Here we compare 14 crystals that contain ruthenium. For each one the table gives the degree of spin polarisation near the Fermi level, density and maximum atomic spin moment. The values come from r2SCAN calculations in the unnamed plane-wave code.

\begin{tabular}{lrrrr}
\hline
crystal & structure & degree of spin polarisation (\%) & density (g/cm³) & max. spin moment of an atom (μB) \\
\hline
CaRuO3 & cubic perovskite & 71.47 & 5.333 & 1.1 \\
K2HfRuO6 & Fm-3m & 91.61 & 5.939 & 1.2 \\
Ba2TiRuO6 & P4/mmm & 83.59 & 6.785 & 1.1 \\
Ba2ZrRuO6 & Fm-3m & 100.00 & 6.793 & 1.1 \\
La2AlRuO6 & Fm-3m & 98.63 & 7.205 & 0.6 \\
Ba2RuSnO6 & Fm-3m & 93.51 & 7.231 & 1.1 \\
Fe7Ru & Fm-3m & 53.62 & 8.123 & 3.0 \\
TiRuPb2O6 & I4/m & 100.00 & 8.943 & 1.1 \\
MnAlRu2 & Heusler & 61.32 & 8.972 & 2.9 \\
NbRuPb2O6 & P4/mmm & 86.09 & 9.059 & 0.7 \\
RuPbO3 & cubic perovskite & 52.61 & 9.506 & 1.2 \\
Co3Ni3Ru & R3m & 54.83 & 9.550 & 2.0 \\
VFeRu2 & Heusler & 25.76 & 9.676 & 3.4 \\
TaFeRu2 & Heusler & 24.60 & 12.543 & 3.5 \\
\hline
\end{tabular}

The maximum atomic spin moment of TaFeRu2 is 3.5 μB. This is the largest value here. The smallest value belongs to La2AlRuO6, at 0.6 μB. The table shows a trend. The degree of spin polarisation near the Fermi level is usually lower in crystals whose maximum atomic spin moment is larger. An exception is K2HfRuO6 against CaRuO3: K2HfRuO6 has the larger maximum atomic spin moment of the two (1.2 μB against 1.1 μB), yet its degree of spin polarisation near the Fermi level of 91.61 % is higher than that of CaRuO3 (71.47 %). The mean maximum atomic spin moment is 3.3 μB for the 3 crystals that contain iron and 1.3 μB for all others.

These calculations do not show whether all of these crystals can be made. Some of them exist only on paper.